### Calculated mean nearest-neighbour distance and surface energy of films with (001) faces

This table holds calculated mean nearest-neighbour distance and surface energy for 11 films with (001) faces. I ran the calculations in UPET at the PET-MAD-S 1.6 level.

```
crystal      crystal structure    film  mean nearest-neighbour distance (Å)  surface energy (J/m²)
NaPF6(001)               Fm-3m   7.8 Å                               1.6882                   0.15
InCl(001)                 Cmcm  13.4 Å                               2.8239                   0.16
NaAsF6(001)              Fm-3m   4.0 Å                               1.7999                   0.16
CaWO4(001)              I4_1/a   5.8 Å                               1.8692                   0.54
SrF2(001)                 Pnma   7.4 Å                               2.3970                   0.62
RuSe2(001)                Pa-3   6.0 Å                               2.4177                   1.06
ScSi(001)                 Cmcm  12.7 Å                               2.5771                   1.48
Pd3B(001)                 Pnma   7.2 Å                               2.0776                   1.49
NiGe(001)                 Pnma   8.6 Å                               2.3354                   1.52
HfSi2(001)                Cmcm   7.3 Å                               2.5081                   1.76
LiAlO2(001)           P4_12_12  14.1 Å                               1.7714                   1.83
```

The surface energy and the mean nearest-neighbour distance do not appear to be related in any clear way here. The surface energy of LiAlO2(001), 1.83 J/m², is the highest in the table, and that of NaPF6(001), 0.15 J/m², is the lowest. A mean surface energy of 0.31 J/m² is found for the 3 crystals that contain fluorine, against 1.23 J/m² for the remaining ones.